### Table of formation energy and density of states near the Fermi level for crystals of space group P4/mmm

The values below were calculated, not measured. They cover formation energy and density of states near the Fermi level for 9 crystals of space group P4/mmm and were obtained with PBEsol in GPAW.

```
crystal	formation energy (eV/atom)	DOS within 0.2 eV of the Fermi level (states/eV per atom)
Sc2ZnSi	-0.51	0.68
HfMo3N4	-0.65	0.64
CuSiSb2	0.38	0.50
BiVO4	-1.47	0.44
Al3Co2Ru	-0.60	0.43
Al5Ni	-0.21	0.38
La2VNiO6	-2.63	0.38
LiCdAg6	-0.09	0.29
NbPb2SbO6	-1.60	0.23
```

The data gave no sign of a clear link between formation energy and density of states near the Fermi level. In density of states near the Fermi level, the table spanned 0.23 states/eV per atom (NbPb2SbO6) to 0.68 states/eV per atom (Sc2ZnSi).